Crystals that contain nitrogen, calculated Fermi velocity and mean nearest-neighbour distance

Listed here are 10 crystals that contain nitrogen and their Fermi velocity and mean nearest-neighbour distance, each value calculated by the unnamed code with r2SCAN.

```
crystal            mean Fermi velocity (×10⁵ m/s)  mean nearest-neighbour distance (Å)
CoN (zinc blende)                            4.98                                 1.82
CdSiN2 (P-6m2)                               3.98                                 2.12
TiWN2 (R-3m)                                 6.18                                 2.12
TiNbN2 (R-3m)                                7.26                                 2.14
TiWN2 (P-6m2)                                2.60                                 2.15
NbRuN2 (P-6m2)                               2.49                                 2.18
TaN (NiAs type)                              4.99                                 2.21
TiInN2 (P4/mmm)                              4.28                                 2.21
HfTaN2 (P-3m1)                               5.03                                 2.25
Ti2GaN (R3m)                                 3.68                                 2.25
```

Here Fermi velocity says little about mean nearest-neighbour distance. CoN and HfTaN2 have nearly equal Fermi velocity (4.98 ×10⁵ m/s, 5.03 ×10⁵ m/s) but clearly different mean nearest-neighbour distance (1.82 Å, 2.25 Å).